**Change in volume per atom, substitution energy and distance to the site's neighbours for a set of point defects in crystals that contain ruthenium**

For 9 point defects in crystals that contain ruthenium, the table gives change in volume per atom, substitution energy and distance to the site's neighbours. The values come from PET-OMat-S calculations run in UPET.

| crystal | crystal structure | defect | change in volume (%) | substitution energy (eV) | mean distance to neighbours (Å) |
|---|---|---|---|---|---|
| RuB2 | Pmmn | Ni-doped, cell of 24 atoms | -1.13 | 1.272 | 2.1589 |
| LiRuN | P6_3mc | Mn-doped, +1.6% biaxial strain in the (0001) plane, cell of 24 atoms | -1.06 | -0.598 | 1.7855 |
| Ru2B3 | P6_3/mmc | Fe-doped, cell of 40 atoms | -0.97 | 0.437 | 2.1271 |
| VRu | CsCl type | Mn-doped, cell of 32 atoms | 0.06 | -0.073 | 2.6510 |
| Ru | fcc | Al-doped, cell of 27 atoms | 0.25 | -0.899 | 2.7359 |
| Al2CoRu | Heusler | Zn-doped, cell of 32 atoms | 0.39 | 1.072 | 2.6082 |
| TiNbAl2Ru4 | P4/mmm | Hg-doped, cell of 32 atoms | 1.57 | 3.434 | 2.7435 |
| Al6Co5Ru | P4/mmm | Ir-doped, cell of 24 atoms | 1.63 | -0.696 | 2.5477 |
| Al2Ru | Fddd | Hg-doped, cell of 24 atoms | 2.19 | 2.260 | 2.7464 |

As a rule, the entries with a larger change in volume per atom are also those with a larger distance to the site's neighbours. Ir-doped Al6Co5Ru and Al-doped Ru go against this: Ir-doped Al6Co5Ru has the larger change in volume per atom of the two (1.63 % against 0.25 %), yet its distance to the site's neighbours is smaller, 2.5477 Å against 2.7359 Å. At the top of the range in change in volume per atom stands Hg-doped Al2Ru with 2.19 %. At the bottom stands Ni-doped RuB2 with -1.13 %. A mean change in volume per atom of 1.45 % holds for the 4 crystals that contain aluminium, against -0.57 % for the rest. These are neutral defects, and their energies take the pure elements as the source and sink of atoms.